Calculated band gap and density of crystals that contain aluminium

This table holds calculated band gap and density for 12 crystals that contain aluminium. The method is optB88-vdW, the program CP2K.

```
crystal              band gap (eV)  density (g/cm³)
K2NaAlF6 (Fm-3m)              7.31             3.01
AlGaO3 (R3c)                  3.56             5.14
Li2Al2SeS3 (C2)               3.51             2.44
Sc2AlInN4 (P3m1)              1.91             4.29
AlInAsCl (R3m)                1.18             3.54
AlIn2N3 (Immm)                0.56             7.02
Al6Sb3As2P (Cm)               0.46             3.73
NbAlTe4 (I222)                0.46             4.77
AlAs (rock salt)              0.00             4.45
AlInBiAs (P3m1)               0.00             5.58
AlBP2 (C2/m)                  0.00             2.78
CaAl2 (cubic Laves)           0.00             2.43
```

Across this table, density and band gap are not clearly related.